Calculated density of states near the Fermi level and mean nearest-neighbour distance for 10 crystals that contain boron. Method PBEsol, program VASP.

| crystal | structure | DOS within 0.2 eV of the Fermi level (states/eV per atom) | mean nearest-neighbour distance (Å) |
|---|---|---|---|
| Ti6Si2B | P-62m | 0.7 | 2.479 |
| In2W2BC | Amm2 | 0.5 | 2.334 |
| ZrCr3B2 | P6/mmm | 0.6 | 2.275 |
| FeCoPt2B2 | Fmm2 | 0.7 | 2.241 |
| GaAg2BC2 | P-6m2 | 0.2 | 2.099 |
| PdB | Pnma | 0.4 | 2.026 |
| Ru2MoB4 | Immm | 0.5 | 1.997 |
| NiPdB2 | Pmn2_1 | 0.4 | 1.973 |
| ReB3 | R-3m | 0.3 | 1.834 |
| MnCuB8 | C2/m | 0.3 | 1.768 |

The largest mean nearest-neighbour distance belongs to Ti6Si2B (2.479 Å) and the smallest to MnCuB8 (1.768 Å). In most rows a larger mean nearest-neighbour distance goes with a higher density of states near the Fermi level. GaAg2BC2 and NiPdB2 go against the trend. Mean nearest-neighbour distance: 2.099 Å and 1.973 Å. Density of states near the Fermi level: 0.2 states/eV per atom and 0.4 states/eV per atom, so the density of states near the Fermi level of GaAg2BC2 is lower.